The table below lists the calculated formation energies of 16 crystals that contain molybdenum, obtained with RPA@r2SCAN in VASP 6.6.1. The structures used here come from a prior relaxation with r2SCAN. The mean atomic mass is included for reference. It follows from the formula and is not an outcome of the calculations.

\begin{tabular}{lrrr}
\hline
crystal & structure & mean atomic mass (u) & formation energy (eV/atom) \\
\hline
Mo3AsP2 & R32 & 71 & -0.5176 \\
W3Mo & Fm-3m & 162 & 0.0062 \\
WMoSiC & Pmm2 & 80 & 0.0722 \\
Ti2NiMo & Heusler & 63 & -0.2403 \\
W3MoN4 & P-6m2 & 88 & -0.1446 \\
NbW4Mo & C2/m & 154 & -0.0488 \\
TaMoN2 & Pmm2 & 76 & -0.7865 \\
VMoN2 & P-6m2 & 44 & -0.7617 \\
TiMoN2 & R-3m & 43 & -0.9706 \\
TaMoN2 & P-6m2 & 76 & -0.7309 \\
TaMo2N3 & R32 & 69 & -0.6172 \\
NbMo2 & cubic Laves & 95 & 0.1016 \\
Mg2CrMoN4 & P-6m2 & 32 & -0.8470 \\
Mo2P3 & P-6m2 & 57 & -0.5544 \\
WMo & Fd-3m & 140 & -0.0010 \\
Nb2Co3Mo & R-3m & 76 & -0.0552 \\
\hline
\end{tabular}

Looking down the table, the crystals with a higher formation energy mostly show a higher mean atomic mass as well. Ti2NiMo does not fit this tendency: its formation energy is higher than that of TaMoN2 (Pmm2) (-0.2403 eV/atom against -0.7865 eV/atom), yet its mean atomic mass is lower (63 u against 76 u). Among these crystals, NbMo2 has the highest formation energy at 0.1016 eV/atom, while TiMoN2 has the lowest at -0.9706 eV/atom.